The formation energy, Young's modulus and bulk modulus given below for 10 crystals that contain aluminium come from calculations with PET-OMAD-S in UPET 0.3.1. Unlike the other columns, the mean atomic mass comes straight from the chemical formula and was not calculated.

| crystal | formation energy (eV/atom) | Young's modulus (GPa) | mean atomic mass (u) | bulk modulus (GPa) |
|---|---|---|---|---|
| AlGaS3 (C2/m) | -0.885 | 106 | 39 | 76.70 |
| AlInS3 (P6_3/mmc) | -0.766 | 81 | 48 | 82.41 |
| Al4AsPN2 (P-42m) | -0.685 | 165 | 30 | 115.58 |
| Al5P4N (Imm2) | -0.629 | 126 | 27 | 93.62 |
| La2Al2Au6SiSn (C2/m) | -0.587 | 91 | 138 | 102.93 |
| AlInHgSe4 (I-4) | -0.551 | 43 | 94 | 31.01 |
| Al4SbAsP2 (I-42m) | -0.386 | 93 | 46 | 69.42 |
| Al2Ga4SbAs5 (Cm) | -0.298 | 89 | 69 | 61.17 |
| Al2In6AsP7 (P3m1) | -0.266 | 82 | 65 | 65.94 |
| Al2Ga2In4Sb5As3 (Pm) | -0.126 | 60 | 93 | 49.20 |

The Young's modulus is highest for Al4AsPN2 (165 GPa) and lowest for AlInHgSe4 (43 GPa). On the whole, crystals with a higher Young's modulus also tend to have a higher bulk modulus, although the trend is not without exceptions.

A counterexample is AlGaS3, whose Young's modulus (106 GPa) is higher than that of La2Al2Au6SiSn (91 GPa) but whose bulk modulus (76.70 GPa) is lower than the value for La2Al2Au6SiSn (102.93 GPa). The comparison of Al4SbAsP2 and AlInS3 does not fit the tendency either, since Al4SbAsP2 has the higher Young's modulus, 93 GPa against 81 GPa, while its bulk modulus is lower, 69.42 GPa against 82.41 GPa for AlInS3. The 4 crystals that contain indium have a mean Young's modulus of 66 GPa, compared with 112 GPa for the others.